Calculated with PBE in VASP, the band gap, density and mean nearest-neighbour distance of 16 crystals of space group C2 are listed here. Some of these crystals exist only on paper, and calculations like these do not tell whether all of them can be made.

```
crystal       band gap (eV)  density (g/cm³)  mean nearest-neighbour distance (Å)
Mg10GaTl               0.00            3.186                                 3.09
Al3InAg4Te8            0.73            5.294                                 2.71
Al8Cu2PtRu             0.00            5.702                                 2.56
Al5Sb2As2P             1.25            3.659                                 2.49
Al2AsP                 1.43            2.996                                 2.41
GeTe4C                 0.32            4.630                                 2.34
In4AgAu3I4N4           0.00            7.103                                 2.33
RbTlBi2O4              1.96            6.912                                 2.28
Sn3Pb2C5               0.00            7.903                                 2.22
Ti3Si3S2O2             0.00            3.659                                 2.04
SrZrNb2O8              3.11            5.381                                 1.96
MgHfTa2O8              3.84            8.516                                 1.95
LuScGe2O7              3.98            5.441                                 1.84
Bi2AsPO8               3.38            6.055                                 1.74
Mg2Se3C2O3             2.13            2.887                                 1.61
ScAlN2O8               3.89            2.841                                 1.47
```

Mg10GaTl has the largest mean nearest-neighbour distance in the table, 3.09 Å. The smallest belongs to ScAlN2O8, with 1.47 Å. Broadly, mean nearest-neighbour distance falls as band gap rises.

Al5Sb2As2P and Sn3Pb2C5 go against this tendency. The band gap of Al5Sb2As2P is 1.25 eV and that of Sn3Pb2C5 is 0.00 eV, but the mean nearest-neighbour distance of Al5Sb2As2P, 2.49 Å, is larger than that of Sn3Pb2C5, 2.22 Å. Al2AsP and Ti3Si3S2O2 are also an exception: Al2AsP has the larger band gap (1.43 eV against 0.00 eV), yet its mean nearest-neighbour distance is larger (2.41 Å against 2.04 Å).